Each of the 8 sheets that contain selenium in the table has its effective electron mass and effective hole mass listed, as calculated with LDA (VWN) in FLEUR. All structures used here come from a prior relaxation with PBE+D3(BJ).

```
crystal            form  electron mass (mₑ)  hole mass (mₑ)
InSe           2 layers                0.14             1.8
GaSe           3 layers                0.12             1.7
In2TeSe        2 layers                0.13             1.5
WSeS           3 layers                0.54             0.7
Bi2TeSe2   single layer                0.09             0.7
BiSbTe2Se  single layer                0.09             0.5
SnSeS          4 layers                0.35             0.3
ZrSe2      single layer                0.32             0.2
```

We see no clear relation between the effective electron mass and the effective hole mass here. Of the crystals in the table, 3 contain tellurium. Their mean effective electron mass is 0.10 mₑ, and that of the others is 0.29 mₑ.